The table below gives the density and volume per atom of 7 crystals of two elements, calculated with SevenNet-l3i5 in SevenNet 0.13.0.

| crystal | structure | density (g/cm³) | volume per atom (Å³) |
|---|---|---|---|
| MnHg | CsCl type | 11.45 | 18.52 |
| WC | Cmcm | 14.71 | 11.06 |
| SiGe4 | Imma | 4.61 | 22.96 |
| NbRu3 | P6_3/mmc | 10.99 | 14.96 |
| AlCo | WC type | 5.66 | 12.61 |
| HfAu2 | I4/mmm | 16.83 | 18.82 |
| TiCo2 | P6_3/mmc | 7.48 | 12.27 |

The largest volume per atom in the table belongs to SiGe4, at 22.96 Å³, and the smallest to WC, at 11.06 Å³. Knowing the density of a crystal here tells you little about its volume per atom. In these notes, density always means mean atomic mass over volume per atom. The conversion is simple: mass in u, volume in Å³, and a factor of 1.6605 for g/cm³.